### Calculated band gap, ionisation energy and electron affinity of films that contain potassium

This table holds 13 films that contain potassium. The band gap, ionisation energy and electron affinity shown for each were calculated with HSE06@PBE in GPAW. All calculations start from structures relaxed with another method, PBE.

| crystal | crystal structure | film | band gap (eV) | ionisation energy (eV) | electron affinity (eV) |
|---|---|---|---|---|---|
| KF(001) | rock salt | 13.6 Å | 7.11 | 7.79 | 0.67 |
| KClO3(100) | Pnma | 6.9 Å | 6.93 | 7.71 | 0.78 |
| K2PtF6(10-10) | P-3m1 | 15.3 Å | 4.59 | 7.41 | 2.82 |
| K2NaCl3(11-20) | P-3m1 | 8.6 Å | 5.63 | 7.02 | 1.39 |
| K3BrCl2(11-20) | P-6m2 | 6.7 Å | 5.07 | 6.52 | 1.45 |
| KInTe2(101) | I4/mcm | 11.3 Å | 1.97 | 5.27 | 3.30 |
| KSbS2(001) | C2/c | 14.8 Å | 2.12 | 5.21 | 3.10 |
| KYS2(11-20) | R-3m | 6.1 Å | 3.05 | 4.96 | 1.91 |
| K4ZnP2(11-20) | R-3m | 14.1 Å | 1.05 | 3.21 | 2.16 |
| KMgAs(100) | P4/nmm | 4.6 Å | 1.60 | 3.13 | 1.53 |
| CsKO(11-20) | – | 8 Å, K at the surface | 1.71 | 3.00 | 1.29 |
| K3P(0001) | P6_3/mmc | 15.2 Å | 0.80 | 2.55 | 1.75 |
| K2NaAlAs2(010) | Ibam | 7.6 Å | 1.17 | 2.34 | 1.18 |

On the whole, ionisation energy rises with band gap in this table, though not in every case. Not every pair fits. The ionisation energy of KYS2(11-20) is lower than that of KInTe2(101) (4.96 eV against 5.27 eV), although the band gap of KYS2(11-20) is larger (3.05 eV against 1.97 eV). The same happens with CsKO(11-20) and K4ZnP2(11-20). Although the band gap of CsKO(11-20) is larger than that of K4ZnP2(11-20) (1.71 eV and 1.05 eV), the ionisation energy of CsKO(11-20) is lower: 3.00 eV compared with 3.21 eV.